# Fermi velocity and density of states near the Fermi level for a set of crystals of two elements

For 14 crystals of two elements, the Fermi velocity and density of states near the Fermi level were calculated with LDA, using SIESTA, and are given in the following table. Structural relaxation preceded the calculations and was carried out with PBEsol. Mean atomic masses are included for reference. They are fixed by the formula and are not calculated quantities.

```
crystal   structure  mean Fermi velocity (×10⁵ m/s)  mean atomic mass (u)  DOS within 0.2 eV of the Fermi level (states/eV per atom)
VAu2           Immm                           2.157                148.29                                                       1.17
VCu2           Immm                           2.700                 59.34                                                       0.70
CoPd           Pmmn                           2.872                 82.68                                                       1.13
FeNi        WC type                           3.026                 57.27                                                       1.03
HfAu2        I4/mmm                           3.101                190.81                                                       0.49
HfNi           Cmcm                           3.352                118.59                                                       0.61
TiMo2          Fmmm                           4.719                 79.92                                                       1.03
CrRh3    Cu3Au type                           4.932                 90.18                                                       0.91
AgMo        WC type                           6.036                101.91                                                       0.73
WMo2           Fmmm                           7.391                125.25                                                       0.58
MgAl          Fd-3m                          10.235                 25.64                                                       0.41
BP        NiAs type                          10.319                 20.89                                                       0.26
MgAl2     CdI2 type                          11.696                 26.09                                                       0.36
InCd3    Cu3Au type                          14.823                113.01                                                       0.33
```

The density of states near the Fermi level and the Fermi velocity tend to move in opposite directions across the table. Of AgMo and HfAu2, it is AgMo that has the higher density of states near the Fermi level (0.73 states/eV per atom, against 0.49 states/eV per atom for HfAu2). Its Fermi velocity, however, is higher: 6.036 ×10⁵ m/s against 3.101 ×10⁵ m/s. With respect to the Fermi velocity, the extremes are InCd3 at 14.823 ×10⁵ m/s and VAu2 at 2.157 ×10⁵ m/s.